The mean nearest-neighbour distances of crystals of space group R3m that contain selenium

Here we summarize rev-vdW-DF2 calculations in Quantum ESPRESSO 7.5 of the mean nearest-neighbour distances for 8 crystals of space group R3m that contain selenium. The column with the mean atomic mass needs no calculation, since it follows from the formula.

| crystal | mean nearest-neighbour distance (Å) | mean atomic mass (u) |
|---|---|---|
| GeSb2Te3Se | 2.944 | 111 |
| Ga2Ge3Se6 | 2.598 | 76 |
| GeBi2Te2Se2 | 2.931 | 129 |
| Sc2GeTe3Se | 2.749 | 89 |
| ZnSnSe2 | 2.562 | 86 |
| NiSe | 2.369 | 69 |
| SnPbTeSe | 3.085 | 133 |
| SnAs2Te2Se2 | 2.819 | 97 |

In this table, SnPbTeSe has the largest mean nearest-neighbour distance, at 3.085 Å, and NiSe the smallest, at 2.369 Å. If you sort the crystals by mean atomic mass, the mean nearest-neighbour distance mostly increases along with it, though a few crystals break the pattern. Compare GeBi2Te2Se2 and GeSb2Te3Se. The mean atomic mass is higher for GeBi2Te2Se2 (129 u against 111 u), but the mean nearest-neighbour distance of GeBi2Te2Se2 is smaller (2.931 Å against 2.944 Å), contrary to the trend.